We calculated the ionisation energy and minimum direct gap of 12 films with (0001) faces that contain oxygen with HSE06@PBE. The calculations were run in GPAW. The results are in the table. The relaxation of the structures was done beforehand, with PBE.

```
crystal,crystal structure,film,ionisation energy (eV),minimum direct gap (eV)
Mg3Zn2O5(0001),–,"11 Å, Zn at the surface",7.20,3.80
AlGaO3(0001),R-3,13.4 Å,7.87,5.27
La2O3(0001),P-3m1,6.2 Å,6.74,5.47
SiO2(0001),P3_221,5.5 Å,9.67,5.39
MgO(0001),–,"11 Å, Mg at the surface",6.86,4.93
GaInO3(0001),R-3,19.1 Å,7.43,3.05
ZnSnO3(0001),R-3,9.5 Å,8.30,3.58
Y2O3(0001),P-3m1,11.8 Å,7.56,5.79
Ga2O3(0001),R-3c,9.1 Å,8.17,4.33
MgSiO3(0001),R-3,9.1 Å,6.49,5.69
SnO2(0001),P3_221,10.6 Å,8.86,3.28
Al2O3(0001),R-3c,6.6 Å,8.18,6.59
```

The ionisation energy does not tell us much about the minimum direct gap in this table. There is no clear pattern.